For 12 crystals of two elements, VASP calculations at the optPBE-vdW level give the density of states near the Fermi level and formation energy shown below.

| crystal | structure | DOS within 0.2 eV of the Fermi level (states/eV per atom) | formation energy (eV/atom) |
|---|---|---|---|
| TiB | I4_1/amd | 0.57 | -0.796 |
| Al3Pd2 | P-3m1 | 0.24 | -0.763 |
| Al3Ni2 | P-3m1 | 0.27 | -0.629 |
| MoB | I4_1/amd | 0.35 | -0.459 |
| MnB | I4_1/amd | 0.69 | -0.452 |
| WB | I4_1/amd | 0.31 | -0.311 |
| MnAl2 | P4/mmm | 0.53 | -0.239 |
| Zn3Pt | P-6m2 | 0.38 | -0.192 |
| IrGe | C2/m | 0.36 | -0.168 |
| Al3Cu2 | P-3m1 | 0.30 | -0.164 |
| Ge3Sn | P-4m2 | 0.08 | 0.039 |
| MnIn2 | P4/mmm | 0.64 | 0.149 |

The density of states near the Fermi level is highest for MnB, at 0.69 states/eV per atom, and lowest for Ge3Sn, at 0.08 states/eV per atom. In this table, formation energy and density of states near the Fermi level show no clear relation. Averaged over the 3 crystals that contain manganese, the density of states near the Fermi level is 0.62 states/eV per atom. Over the remaining crystals it is 0.32 states/eV per atom.